## Computed values for point defects in crystals that contain arsenic: maximum gap near the Fermi level and outward shift of the neighbours

Calculations with PBE in VASP gave the maximum gap near the Fermi level and outward shift of the neighbours of 12 point defects in crystals that contain arsenic. The table below shows the results.

<table>
<tr><th>crystal</th><th>crystal structure</th><th>defect</th><th>max. gap near the Fermi level (eV)</th><th>mean outward shift of neighbours (Å)</th></tr>
<tr><td>AlGa4As2P3</td><td>Imm2</td><td>P-on-As antisite, cell of 30 atoms</td><td>1.131</td><td>−0.07</td></tr>
<tr><td>GaInAsP</td><td>P3m1</td><td>Ga vacancy, cell of 35 atoms</td><td>0.234</td><td>−0.13</td></tr>
<tr><td>Al3GaAs2P2</td><td>Pmm2</td><td>P-on-Al antisite (site 2 of 3), cell of 32 atoms</td><td>0.373</td><td>0.06</td></tr>
<tr><td>Al5AsP4</td><td>I-4</td><td>As vacancy, cell of 39 atoms</td><td>1.380</td><td>−0.23</td></tr>
<tr><td>Al2Ga2AsP3</td><td>Pmm2</td><td>Ga-on-Al antisite, cell of 32 atoms</td><td>1.373</td><td>0.01</td></tr>
<tr><td>Al8AsP7</td><td>Pmm2</td><td>Al vacancy (site 5 of 6), cell of 31 atoms</td><td>0.985</td><td>0.40</td></tr>
<tr><td>Al3InAs4</td><td>R3m</td><td>In-on-Al antisite (site 3 of 3), cell of 32 atoms</td><td>0.754</td><td>0.13</td></tr>
<tr><td>AlGa2As2P</td><td>Imm2</td><td>Ga-on-Al antisite, cell of 30 atoms</td><td>0.979</td><td>0.01</td></tr>
<tr><td>AlGa2As3</td><td>Cm</td><td>Al vacancy (site 1 of 2), cell of 23 atoms</td><td>0.283</td><td>−0.12</td></tr>
<tr><td>In2AsP</td><td>P-4m2</td><td>In-on-P antisite, cell of 32 atoms</td><td>0.217</td><td>0.18</td></tr>
<tr><td>BAsO4</td><td>I-4</td><td>As-on-B antisite, cell of 30 atoms</td><td>2.698</td><td>0.31</td></tr>
<tr><td>Al2SbAs</td><td>P-4m2</td><td>Sb-on-As antisite, cell of 32 atoms</td><td>1.040</td><td>0.14</td></tr>
</table>

No clear link between the maximum gap near the Fermi level and the outward shift of the neighbours appears in these data.